This brief records the distance to the site's neighbours and change in volume per atom calculated for 17 point defects in crystals that contain aluminium. All values came from PBE calculations run in VASP 6.6.1.

| crystal | crystal structure | defect | mean distance to neighbours (Å) | change in volume (%) |
|---|---|---|---|---|
| AlInBiAs | P3m1 | Be-doped, cell of 36 atoms | 2.4874 | −1.65 |
| Al2GaSb3 | P3m1 | 25% Zn | 2.6617 | −0.95 |
| AlGaSbAs | Pmm2 | 12.5% Fe | 2.5069 | −0.86 |
| NbAlFe2 | Heusler | Mo-doped, cell of 32 atoms | 2.5214 | −0.48 |
| Al3Ga3SbAs5 | P3m1 | Zn-doped, cell of 48 atoms | 2.4852 | −0.43 |
| Hf3Nb3Al2C4 | P-3m1 | N-doped, cell of 36 atoms | 2.2330 | −0.36 |
| Nb4AlC3 | P6_3/mmc | 25% Zn | 3.0107 | −0.13 |
| AlIn3Sb3As | Pmmm | 8.33% Cd | 3.0594 | −0.11 |
| AlRu | CsCl type | Mn-doped, cell of 32 atoms | 2.6550 | 0.06 |
| Al2In4Sb3P3 | Cm | 16.7% Ge | 2.7412 | 0.16 |
| Al3Ru2 | I4/mmm | 16.7% Ga | 2.7953 | 0.30 |
| AlGa3Sb3P | Cm | 8.33% Ge | 2.6661 | 0.57 |
| ScAlO3 | R32 | 8.33% F | 2.0906 | 1.81 |
| Ta3Al5 | Pmmm | 10% Sn | 2.9291 | 2.54 |
| Al5Cu3 | Pm | 16.7% Ag | 2.7788 | 3.06 |
| MgAl3B8 | P6/mmm | 12.5% C | 1.7467 | 3.19 |
| ScAlN2 | R-3m | 25% Si | 2.7526 | 16.79 |

Sorting by the distance to the site's neighbours did not bring the change in volume per atom into any clear order here. The distance to the site's neighbours was largest for AlIn3Sb3As with 8.33% Cd, with 3.0594 Å, and smallest for MgAl3B8 with 12.5% C, with 1.7467 Å. For Al3Ru2 with 16.7% Ga the distance to the site's neighbours was 2.7953 Å and the change in volume per atom 0.30 %. For ScAlN2 with 25% Si the distance to the site's neighbours was close, at 2.7526 Å, but the change in volume per atom was 16.79 %.